# Results for films that contain palladium: density of states near the Fermi level, mean nearest-neighbour distance and work function

In VASP, we ran PBEsol calculations on 8 films that contain palladium. The table holds the resulting density of states near the Fermi level, mean nearest-neighbour distance and work function.

| crystal | crystal structure | film | DOS within 0.2 eV of the Fermi level (states/eV per atom) | mean nearest-neighbour distance (Å) | work function (eV) |
|---|---|---|---|---|---|
| Ni2Pd(100) | Immm | 5.2 Å | 2.0 | 2.45 | 4.70 |
| Ti2Pd3(001) | Cmcm | 4.6 Å | 1.0 | 2.51 | 4.42 |
| TiAlPd2(110) | – | 9 Å, Ti at the surface | 0.7 | 2.60 | 4.14 |
| PdPtSi2(010) | P2_1/m | 3.6 Å | 0.6 | 2.41 | 4.97 |
| MnPdGe(10-10) | P-62m | 4.1 Å | 0.6 | 2.55 | 4.47 |
| Pd2As(10-10) | P-62m | 5.8 Å | 0.5 | 2.50 | 4.78 |
| NiPd2IrGe2(001) | P-4m2 | 19.1 Å | 0.5 | 2.45 | 4.79 |
| PdSbSe(001) | P2_13 | 9.5 Å | 0.4 | 2.56 | 4.75 |

As a tendency, a crystal with a larger mean nearest-neighbour distance has a smaller work function. One exception is PdSbSe(001), whose mean nearest-neighbour distance of 2.56 Å is larger than the 2.51 Å of Ti2Pd3(001), whilst its work function, 4.75 eV, is larger than 4.42 eV.